Calculated maximum gap near the Fermi level and maximum atomic spin moment for 9 point defects in crystals that contain oxygen. Method: HSE06. Code: the unnamed code. Relaxation was done separately, with r2SCAN.

<table>
<tr><th>crystal</th><th>crystal structure</th><th>defect</th><th>max. gap near the Fermi level (eV)</th><th>max. spin moment of an atom (μB)</th></tr>
<tr><td>BiFeO3</td><td>R3c</td><td>Hf-doped, cell of 30 atoms</td><td>1.489</td><td>4.102</td></tr>
<tr><td>SiO2</td><td>P4_12_12</td><td>25% Fe</td><td>2.201</td><td>3.247</td></tr>
<tr><td>VS2O8</td><td>R3</td><td>N-doped, cell of 33 atoms</td><td>2.574</td><td>0.816</td></tr>
<tr><td>GeO2</td><td>Pbcn</td><td>B-doped, cell of 24 atoms</td><td>1.937</td><td>0.628</td></tr>
<tr><td>MgZn5O6</td><td>Cm</td><td>Zn vacancy (site 2 of 5), cell of 35 atoms</td><td>2.300</td><td>0.504</td></tr>
<tr><td>TaInO4</td><td>P2/c</td><td>3.12% P</td><td>2.057</td><td>0.452</td></tr>
<tr><td>Si3GeO8</td><td>C2</td><td>Al-doped, cell of 48 atoms</td><td>5.865</td><td>0.217</td></tr>
<tr><td>Al5HO8</td><td>P6_3mc</td><td>Si-doped, cell of 28 atoms</td><td>3.773</td><td>0.158</td></tr>
<tr><td>ThO2</td><td>fluorite</td><td>H-doped, cell of 24 atoms</td><td>5.335</td><td>0.040</td></tr>
</table>

- The maximum gap near the Fermi level of Al-doped Si3GeO8 is the largest here, 5.865 eV. That of Hf-doped BiFeO3 is the smallest, 1.489 eV.
- Trend: larger maximum gap near the Fermi level, smaller maximum atomic spin moment. It holds for most rows, not all.
- Compare N-doped VS2O8 and TaInO4 with 3.12% P. N-doped VS2O8 has the larger maximum gap near the Fermi level, 2.574 eV against 2.057 eV. But its maximum atomic spin moment is larger, 0.816 μB against 0.452 μB.